### Table of minimum direct gap and effective electron mass for crystals that contain oxygen

The following table covers 6 crystals that contain oxygen and gives their minimum direct gap and effective electron mass as calculated with PBEsol+U in VASP. The crystal structures come from an earlier relaxation with PBE.

\begin{tabular}{lrrr}
\hline
crystal & structure & minimum direct gap (eV) & electron mass (mₑ) \\
\hline
MgZn2Cd3O6 & Cm & 0.4 & 0.129 \\
SrCaSn2O6 & P4/mmm & 1.2 & 0.186 \\
HfGeO4 & I4\_1md & 1.7 & 0.317 \\
TiSnPb2O6 & P4/mmm & 2.1 & 0.299 \\
GaBO3 & R-3c & 3.7 & 0.538 \\
SiGeO4 & C2 & 4.3 & 0.598 \\
\hline
\end{tabular}

At 0.598 mₑ, the effective electron mass of SiGeO4 is the largest in the set. MgZn2Cd3O6 has the smallest, 0.129 mₑ. A larger minimum direct gap usually goes with a larger effective electron mass in this set. TiSnPb2O6 and HfGeO4 go the other way. TiSnPb2O6 has the larger minimum direct gap, 2.1 eV against 1.7 eV, and still its effective electron mass is smaller, 0.299 mₑ against 0.317 mₑ. Some of these crystals exist only on paper, and calculations of this kind do not show whether all of them can be made.